### Films that contain sulfur and their minimum direct gap and electron affinity

Each row is one of 9 films that contain sulfur, and the columns give its minimum direct gap and electron affinity as calculated with LDA using GPAW 26.7.0. The structures themselves were relaxed with HSE06, not with the method used for the values.

```
crystal         crystal structure    film  minimum direct gap (eV)  electron affinity (eV)
CdHgS2(100)                Pna2_1  10.8 Å                     0.86                    5.11
Sc2TeS2(010)                 Immm   7.6 Å                     1.26                    4.56
AgSbS(100)                   Pnma   6.2 Å                     0.58                    4.53
Bi2SO2(001)                  Pnnm   9.5 Å                     0.32                    4.41
BeAg2SnS4(100)                I-4  14.1 Å                     1.33                    4.22
ZnAlPS(11-20)                 R3m   9.6 Å                     1.98                    4.21
Cu2SiS3(110)               Cmc2_1  16.3 Å                     1.59                    4.01
MgS(11-20)               wurtzite  10.1 Å                     3.17                    3.49
Ba2SrS3(100)                 Immm  11.0 Å                     1.58                    2.43
```

- The largest minimum direct gap in the table belongs to MgS(11-20) (3.17 eV), the smallest to Bi2SO2(001) (0.32 eV).
- There is a clear tendency in the table. Crystals whose minimum direct gap is larger usually have an electron affinity that is smaller.
- Not every pair follows this. For CdHgS2(100) and Bi2SO2(001) the minimum direct gap is 0.86 eV and 0.32 eV, and the electron affinity is 5.11 eV and 4.41 eV, so CdHgS2(100) has the larger minimum direct gap but the larger electron affinity.
- Take one more pair, ZnAlPS(11-20) and Ba2SrS3(100). The minimum direct gap is 1.98 eV for ZnAlPS(11-20) and 1.58 eV for Ba2SrS3(100), so ZnAlPS(11-20) has the larger minimum direct gap. Still, the electron affinity of ZnAlPS(11-20) (4.21 eV) is larger than that of Ba2SrS3(100) (2.43 eV).
- A similar minimum direct gap does not mean a similar electron affinity. Cu2SiS3(110) and Ba2SrS3(100) have a minimum direct gap of 1.59 eV and 1.58 eV, but an electron affinity of 4.01 eV and 2.43 eV.